**Formation energy, band gap and volume per atom of crystals that contain cadmium: calculated values**

Calculations with LDA in CP2K gave the formation energy, band gap and volume per atom shown below for 9 crystals that contain cadmium.

| crystal | formation energy (eV/atom) | band gap (eV) | volume per atom (Å³) |
|---|---|---|---|
| Cd3Se2S (P-3m1) | -0.490 | 0.0 | 21.086 |
| Cd4Sb2Se (P-6m2) | 0.009 | 0.0 | 32.433 |
| Cd2AsCl (P3m1) | -0.369 | 0.0 | 27.817 |
| Cd4TeSeS2 (P4mm) | -0.431 | 0.0 | 22.184 |
| Cd2HgTe2Se (P3m1) | -0.322 | 0.0 | 31.659 |
| Cd4SnSe5 (R-3m) | -0.449 | 0.0 | 22.557 |
| CdSn2PbS4 (C2/m) | -0.531 | 0.2 | 22.691 |
| ZnCd3Se4 (Pm) | -0.554 | 0.5 | 26.000 |
| CdSnO2 (P4/nmm) | -1.095 | 0.8 | 15.504 |

The formation energy is highest for Cd4Sb2Se, at 0.009 eV/atom, and lowest for CdSnO2, at -1.095 eV/atom. Crystals with a higher formation energy mostly have a smaller band gap. Mean formation energy: -0.692 eV/atom for the 3 crystals that contain tin, -0.359 eV/atom for the rest. As a rule, LDA band gaps fall short of measured band gaps. LDA tends to underestimate volumes slightly. The densities are therefore slightly too high.